# Table of minimum direct gap and electron affinity for films that contain tantalum

Here we compare 14 films that contain tantalum. For each one the table gives the minimum direct gap and electron affinity. The values come from PBEsol calculations in GPAW.

| crystal | crystal structure | film | minimum direct gap (eV) | electron affinity (eV) |
|---|---|---|---|---|
| TaSiC2(11-20) | R3m | 6.4 Å | 0.397 | 4.16 |
| Ta2SbN5(001) | – | 10 Å, Sb at the surface | 0.636 | 4.49 |
| Ta3In3Te4O8(001) | – | 8 Å, Te at the surface | 0.676 | 4.61 |
| TaInSe2S2(001) | P2_1/c | 6.3 Å | 1.000 | 4.87 |
| TaVO5(010) | P2_1/m | 9.3 Å | 1.099 | 5.30 |
| Ta3N5(001) | Cmcm | 15.4 Å | 1.322 | 3.61 |
| TaNbAg2O6(11-20) | R-3 | 10.9 Å | 1.762 | 3.93 |
| TaNO(001) | C2/m | 19.2 Å | 1.819 | 4.45 |
| TaNbO5(010) | P2_1/m | 9.6 Å | 2.115 | 4.17 |
| TaInO4(001) | – | 8 Å, O at the surface | 2.601 | 4.02 |
| TaBiO4(110) | I4_1/amd | 5.3 Å | 3.134 | 4.35 |
| TaBO4(110) | I4_1/amd | 13.2 Å | 3.328 | 4.71 |
| ScTaO4(110) | I4_1md | 7.1 Å | 3.474 | 4.28 |
| Ta2ZnO6(100) | P4_2/mnm | 4.7 Å | 3.481 | 4.12 |

Compare the minimum direct gap with the electron affinity. No clear trend links them in this set. The mean minimum direct gap is 2.349 eV for the 10 crystals that contain oxygen and 0.839 eV for all others. Ta2ZnO6(100) has the largest minimum direct gap in the table, at 3.481 eV. TaSiC2(11-20) has the smallest, at 0.397 eV.